This memo covers 10 nitrogen interstitials in crystals that contain nitrogen. Their maximum atomic spin moment and gap between filled and empty levels come from PBE calculations run in SIESTA and are given in the table that follows. The structures used here were first relaxed with PBEsol. The tabulated values were then calculated on those fixed structures.

| crystal | crystal structure | defect | max. spin moment of an atom (μB) | gap between filled and empty levels (eV) |
|---|---|---|---|---|
| BN | wurtzite | N interstitial, cell of 37 atoms | 0.52 | 0.00 |
| ScAlN2 | P4/mmm | N interstitial, cell of 33 atoms | 0.26 | 0.00 |
| Hf3N4 | I-43d | N interstitial, cell of 29 atoms | 0.22 | 0.00 |
| GaN | R-3m | N interstitial, cell of 29 atoms | 0.32 | 0.00 |
| Hf3Ge3N8 | R3 | N interstitial, cell of 29 atoms | 0.36 | 0.39 |
| Hf2SN2 | Immm | N interstitial, cell of 26 atoms | 0.40 | 0.41 |
| ScAlIn2N4 | C2/m | N interstitial, cell of 33 atoms | 0.31 | 0.58 |
| Si3N4 | P6_3/m | N interstitial, cell of 29 atoms | 0.38 | 0.69 |
| Ge3N4 | P31c | N interstitial, cell of 29 atoms | 0.43 | 0.75 |
| RbC2N3 | Pbcm | N interstitial, cell of 25 atoms | 0.30 | 0.83 |

Comparing the maximum atomic spin moment column with the gap between filled and empty levels column, we find no clear pattern between the two.